## Computed minimum direct gap and lattice parameter a for a set of crystals with the wurtzite structure

The table below collects the minimum direct gap and lattice parameter a for 10 crystals with the wurtzite structure. Every value comes from an optB88-vdW calculation carried out in SIESTA.

| crystal | minimum direct gap (eV) | a (Å) |
|---|---|---|
| ZnO | 1.00 | 3.27 |
| SiC | 4.03 | 3.11 |
| CdS | 1.14 | 4.19 |
| PbO | 1.80 | 4.28 |
| LiBr | 5.02 | 4.20 |
| ZnS | 2.15 | 3.86 |
| ZnSe | 1.17 | 4.08 |
| GeTe | 1.33 | 5.13 |
| BAs | 2.28 | 3.42 |
| MgSe | 2.75 | 4.26 |

There is no evident connection between the minimum direct gap and the lattice parameter a of the crystals listed here. The lattice parameter a increases throughout the series ZnO 3.27 Å, ZnS 3.86 Å, ZnSe 4.08 Å, in which only one element changes, going down its group. Among the crystals listed, the largest lattice parameter a belongs to GeTe (5.13 Å) and the smallest lattice parameter a to SiC (3.11 Å).